For 13 crystals that contain oxygen I calculated the net spin moment per atom and formation energy with PBE+U, using VASP 6.6.1. The results are in the table. These are calculated results only. They do not show whether all the crystals can be made, and some have never existed except on paper.

```
crystal      structure  net moment per atom (μB)  formation energy (eV/atom)
Cs2Rb6VO6       P6_3cm                       0.0                      -1.615
EuHg2O2F2       P4/mbm                       0.0                      -2.033
Mn3Cr4PbO12       Im-3                       1.1                      -2.096
TiFe4GeO8        I-4m2                       0.0                      -2.111
Ca3V2O7         Cmc2_1                       0.0                      -3.012
Mn2Hg2OF6        Fd-3m                       0.9                      -2.210
BaSrV4O8          P2_1                       0.6                      -2.621
NaVO2F2         P2_1/m                       0.0                      -2.712
CsCrW2O7          P2_1                       0.5                      -2.125
Eu4Br6O         P6_3mc                       2.5                      -2.611
K2Mn2Sn2O7       P-31m                       0.0                      -1.941
Sr2MnFe2O6        C2/m                       1.2                      -2.135
Ni3Sn4PbO12       Im-3                       0.3                      -1.700
```

I get the highest formation energy for Cs2Rb6VO6, at -1.615 eV/atom, and the lowest formation energy for Ca3V2O7, at -3.012 eV/atom. I see no clear relation between formation energy and net spin moment per atom in this table. The formation energy is almost equal for Mn3Cr4PbO12 and TiFe4GeO8, -2.096 eV/atom against -2.111 eV/atom, yet the net spin moment per atom differs clearly, 1.1 μB against 0.0 μB. Taking only the 4 crystals that contain vanadium, I get a mean formation energy of -2.490 eV/atom, against -2.107 eV/atom for all other entries.